### Results for crystals of two elements: volume per atom and minimum direct gap

Using VASP 6.6.1 with r2SCAN+rVV10, we calculated the volume per atom and minimum direct gap of 16 crystals of two elements. The table summarizes the values.

```
crystal,volume per atom (Å³),minimum direct gap (eV)
MoF6 (Im-3m),17.542,4.72
PbS (Cmcm),25.877,1.46
SnSe (wurtzite),33.542,0.81
LuN (rock salt),13.096,1.17
SnSe2 (CdI2 type),26.308,1.46
Na2Te (P6_3/mmc),26.923,1.72
HfSe2 (P6_3/mmc),25.288,1.08
GeS (R3m),20.439,0.51
SnO (wurtzite),19.709,1.46
YN (WC type),14.636,0.20
As2Se3 (C2/m),24.117,0.83
InSe (C2/m),26.778,1.59
GeI2 (CdI2 type),35.650,2.22
BaO (NiAs type),20.227,2.87
LiCl (I4/mmm),19.577,6.55
B2O3 (P3_121),8.848,7.65
```

The volume per atom does not follow the minimum direct gap in any clear way across this set.